### Crystals that contain sulfur: computed shear modulus and bulk modulus

The table lists the shear modulus and bulk modulus of 18 crystals that contain sulfur, which we calculate with r2SCAN+D3(BJ) in GPAW. The formula fixes the mean atomic mass, so this column is not a calculated result.

| crystal | structure | shear modulus (GPa) | mean atomic mass (u) | bulk modulus (GPa) |
|---|---|---|---|---|
| TiS2 | Pa-3 | 46 | 37.3 | 116.12 |
| CdS | rock salt | 41 | 72.2 | 86.85 |
| TaS2 | CdI2 type | 35 | 81.7 | 50.00 |
| Zn4TeS3 | Amm2 | 33 | 60.7 | 72.05 |
| HfTiS4 | P3m1 | 25 | 59.1 | 41.10 |
| CdZnS2 | P-4m2 | 24 | 60.5 | 72.09 |
| HfSnS4 | P3m1 | 24 | 70.9 | 37.58 |
| GaS | R-3m | 23 | 50.9 | 38.57 |
| ZnHgS2 | P6_3mc | 22 | 82.5 | 68.32 |
| SnSeS | P-3m1 | 22 | 76.6 | 34.55 |
| SnSeS | P3m1 | 22 | 76.6 | 34.68 |
| SiGeS4 | I4_1/a | 20 | 38.2 | 35.92 |
| SiGe3S8 | I-42m | 20 | 41.9 | 35.28 |
| InS | R-3m | 17 | 73.4 | 31.13 |
| Cd2SeS | P-4m2 | 16 | 84.0 | 59.05 |
| Zr2PtS6 | P-31m | 11 | 63.3 | 35.45 |
| HgS | Pnma | 11 | 116.3 | 24.52 |
| Hg2SeS | P2_1/m | 10 | 128.1 | 22.74 |

TiS2 gives the highest bulk modulus, 116.12 GPa. At the other end, Hg2SeS gives 22.74 GPa. In most cases a higher bulk modulus comes with a higher shear modulus. A comparison of Cd2SeS and SnSeS (P-3m1) runs against this tendency. Cd2SeS has the higher bulk modulus of the two (59.05 GPa against 34.55 GPa), while its shear modulus (16 GPa) is lower than that of SnSeS (P-3m1) (22 GPa). Grouping the 3 crystals that contain cadmium gives a mean bulk modulus of 72.66 GPa. Outside this group the mean is 45.20 GPa.